Computed distance to the site's neighbours, gap between filled and empty levels and change in volume per atom of potassium-doped crystals

Listed here are 10 potassium-doped crystals together with their distance to the site's neighbours, gap between filled and empty levels and change in volume per atom. The calculations used r2SCAN as implemented in VASP 6.6.1.

| crystal | crystal structure | defect | mean distance to neighbours (Å) | gap between filled and empty levels (eV) | change in volume (%) |
|---|---|---|---|---|---|
| CsRbH2 | P4/mmm | K-doped, cell of 32 atoms | 3.132 | 2.78 | -1.908 |
| Rb2NaFeF6 | Fm-3m | K-doped, cell of 40 atoms | 2.946 | 2.72 | -0.694 |
| Rb2PdCl6 | Fm-3m | K-doped, cell of 36 atoms | 3.483 | 1.42 | -0.693 |
| RbYS2 | R-3m | K-doped, cell of 28 atoms | 3.288 | 2.74 | -0.676 |
| RbH | rock salt | K-doped, cell of 54 atoms | 2.924 | 3.34 | -0.570 |
| RbCaF3 | cubic perovskite | K-doped, cell of 35 atoms | 3.132 | 7.35 | -0.322 |
| RbCdF3 | cubic perovskite | K-doped, cell of 40 atoms | 3.107 | 3.89 | -0.255 |
| Ca5P8 | C2/m | K-doped, cell of 26 atoms | 3.185 | 0.00 | 1.991 |
| Cs2AgBiCl6 | Fm-3m | K-doped, cell of 40 atoms | 2.911 | 2.24 | 2.555 |
| NaLuS2 | R-3m | K-doped, cell of 28 atoms | 2.985 | 2.69 | 2.708 |

The largest gap between filled and empty levels in the table belongs to K-doped RbCaF3, at 7.35 eV, and the smallest to K-doped Ca5P8, at 0.00 eV. Change in volume per atom does not follow gap between filled and empty levels in any clear way here.